## Band gap and density for a set of crystals of three elements

Calculations with VASP at the r2SCAN level furnish the band gap and density of the 12 crystals of three elements collected in the following table.

```
crystal          structure  band gap (eV)  density (g/cm³)
GaAlAs2             P4/mmm           0.00              5.5
GaAl3As4              Pmm2           1.80              4.1
TlPbF3    cubic perovskite           1.86              7.1
Ga4AsP3              P-4m2           1.71              4.5
BeSnSb2               P3m1           0.00              5.4
YbZn2F2              P-3m1           0.00              5.9
CdGeAs2                R3m           0.00              5.3
MgGeSb2              P-4m2           0.00              4.5
NaScTe2             P4/mmm           0.00              4.9
Ga3AlN4                 P1           2.62              5.4
LuGaP2              P4/mmm           0.00              6.5
Na2GaCd           P6_3/mmc           0.00              3.8
```

No crystal in the table exceeds TlPbF3 in density (7.1 g/cm³), and none falls below Na2GaCd (3.8 g/cm³). One looks in vain here for a systematic link between the density and the band gap.